**Distance to the site's neighbours and change in volume per atom for a set of point defects in crystals that contain magnesium**

For 10 point defects in crystals that contain magnesium, we calculated the distance to the site's neighbours and change in volume per atom using r2SCAN as implemented in VASP, and the results are collected here.

```
crystal     crystal structure                      defect  mean distance to neighbours (Å)  change in volume (%)
Mg4HgS5                   R3m   P-doped, cell of 30 atoms                            2.461                   0.0
La2MgNi2               P4/mbm                      25% Zn                            2.594                   4.4
MgSiN2                 Pna2_1                      25% Sb                            2.106                   9.0
Mg2Si            antifluorite   N-doped, cell of 24 atoms                            2.758                  -2.3
MgSnN2                    R3m   S-doped, cell of 28 atoms                            2.420                   4.2
MgGa3                P6_3/mmc  Al-doped, cell of 24 atoms                            2.902                  -0.3
MgMoO4                   P2/c                     12.5% P                            2.223                  10.8
MgHgSe2                  P3m1                    5.56% Sb                            2.768                   1.3
MgZn7Se2S6               P3m1                    5.56% Sb                            2.568                   1.7
MgAl2Cu                  Cmcm                      25% Li                            2.652                   1.9
```

The distance to the site's neighbours and the change in volume per atom broadly move in opposite directions: where the distance to the site's neighbours is larger, the change in volume per atom is mostly smaller. An exception appears for MgAl2Cu with 25% Li and P-doped Mg4HgS5, where MgAl2Cu with 25% Li has the larger distance to the site's neighbours (2.652 Å against 2.461 Å) but a larger change in volume per atom (1.9 % against 0.0 %). In this set, the change in volume per atom spans -2.3 % (N-doped Mg2Si) to 10.8 % (MgMoO4 with 12.5% P).